The data set covers 15 crystals of three elements. For each of them the table gives the elastic constant C12, elastic constant C44 and transverse speed of sound, calculated with HSE06 in the unnamed plane-wave code.

| crystal | structure | C12 (GPa) | C44 (GPa) | transverse speed of sound (km/s) |
|---|---|---|---|---|
| CdBiO3 | R3 | 121.3 | 30.46 | 2.098 |
| SrTiO3 | R3m | 97.3 | 45.11 | 3.625 |
| Y3InN | Pm-3m | 45.2 | 72.23 | 3.475 |
| TaAgO3 | cubic perovskite | 107.8 | 73.07 | 3.417 |
| LiTaO3 | cubic perovskite | 80.6 | 76.30 | 4.220 |
| NaTaO3 | cubic perovskite | 80.7 | 87.67 | 4.260 |
| KTaO3 | cubic perovskite | 85.1 | 109.51 | 4.415 |
| BaTiO3 | cubic perovskite | 118.4 | 137.76 | 4.446 |
| CaGeO3 | cubic perovskite | 128.9 | 149.13 | 5.122 |
| Sc2InN3 | I4/mmm | 75.1 | 157.78 | 4.915 |
| SrGeO3 | cubic perovskite | 125.1 | 162.16 | 4.641 |
| BaGeO3 | cubic perovskite | 122.6 | 166.14 | 4.165 |
| Sc2AlN3 | I4/mmm | 56.0 | 202.56 | 6.422 |
| Ti4C3N | Pm-3m | 143.3 | 228.21 | 6.609 |
| BaSiO3 | cubic perovskite | 165.3 | 230.90 | 4.626 |

Most crystals with a higher elastic constant C44 also come out with a higher transverse speed of sound. Compare BaGeO3 with BaTiO3. With 166.14 GPa against 137.76 GPa, BaGeO3 has a higher elastic constant C44, yet its transverse speed of sound of 4.165 km/s is lower than the 4.446 km/s of BaTiO3. I split the table into the 4 crystals that contain nitrogen and the others. The mean transverse speed of sound is 5.355 km/s for the first group and 4.094 km/s for the second. With elastic constant C44 values of 228.21 GPa and 230.90 GPa, Ti4C3N and BaSiO3 are almost alike in this respect. Their transverse speed of sound values, 6.609 km/s and 4.626 km/s, are not. The transverse speed of sound is highest for Ti4C3N, at 6.609 km/s, and lowest for CdBiO3, at 2.098 km/s.